**Table of bulk modulus and shear modulus for crystals of space group C2**

Calculations with MACE-MPA-0 in MACE yield the bulk modulus and shear modulus of 17 crystals of space group C2, which the table collects.

| crystal | bulk modulus (GPa) | shear modulus (GPa) |
|---|---|---|
| Tl3Cu5O4 | 29.5 | 3.8 |
| Cd2Cu2Ag2GeSnSe8 | 45.5 | 13.9 |
| AuPtSn6Bi2 | 49.9 | 11.7 |
| Al5Sb2As2P | 68.5 | 32.4 |
| Zn3Si2GeP6 | 81.7 | 37.8 |
| Na4TiSnO6 | 83.4 | 52.8 |
| FeCuP2O7 | 89.3 | 29.9 |
| Cu4AgSn | 109.2 | 27.8 |
| WSnO5 | 119.6 | 65.4 |
| La3Y3Ta2O14 | 124.5 | 70.7 |
| HfTiSi2Ge2 | 139.5 | 87.1 |
| MgSi2SnO7 | 149.6 | 68.9 |
| TaNbAl6 | 160.8 | 116.6 |
| ZrWO5 | 171.2 | 61.7 |
| HfTaSi2Ge2 | 171.9 | 105.8 |
| Ta2NbSi4Ge2 | 220.6 | 133.7 |
| Ta3Si5Ge | 236.9 | 151.4 |

- A higher shear modulus is, for the most part, accompanied by a higher bulk modulus.
- Zn3Si2GeP6 and Cu4AgSn depart from this pattern. The shear modulus is higher for Zn3Si2GeP6 (37.8 GPa) than for Cu4AgSn (27.8 GPa), yet the bulk modulus of Zn3Si2GeP6, at 81.7 GPa, is lower than the 109.2 GPa found for Cu4AgSn.
- Averaged over the 5 crystals that contain tantalum, the shear modulus is 115.6 GPa. Over the remaining crystals it is 41.1 GPa.